In this experiment 10 crystals of space group Cmmm that contain tungsten were calculated with PET-MAD-S 1.6 in UPET, and their density and mean nearest-neighbour distance are set out below. Only the mean atomic mass is not a computed value. It is given by the formula of each crystal.

| crystal | density (g/cm³) | mean atomic mass (u) | mean nearest-neighbour distance (Å) |
|---|---|---|---|
| W2TeO9 | 5.98 | 53.27 | 1.8989 |
| W2MoS9 | 3.82 | 62.68 | 2.3269 |
| W2MoO9 | 5.64 | 50.64 | 1.8960 |
| AgW | 14.74 | 145.86 | 2.6685 |
| WMo | 14.62 | 139.90 | 2.7393 |
| WSO | 8.92 | 77.30 | 2.1355 |
| AgW3 | 16.87 | 164.85 | 2.7117 |
| W2MoSe9 | 5.17 | 97.86 | 2.4456 |
| AlW | 11.54 | 105.41 | 2.6902 |
| TaWMo | 15.50 | 153.58 | 2.7314 |

WMo shows the largest mean nearest-neighbour distance in the table (2.7393 Å), W2MoO9 the smallest (1.8960 Å). Sorting the table by mean nearest-neighbour distance shows the mean atomic mass increasing for the most part. An exception is WMo: its mean nearest-neighbour distance is larger than that of AgW3 (2.7393 Å against 2.7117 Å), yet its mean atomic mass is lower (139.90 u against 164.85 u). Replacing one element by the next member down its group raises the mean nearest-neighbour distance each time (W2MoO9 1.8960 Å, W2MoS9 2.3269 Å, W2MoSe9 2.4456 Å).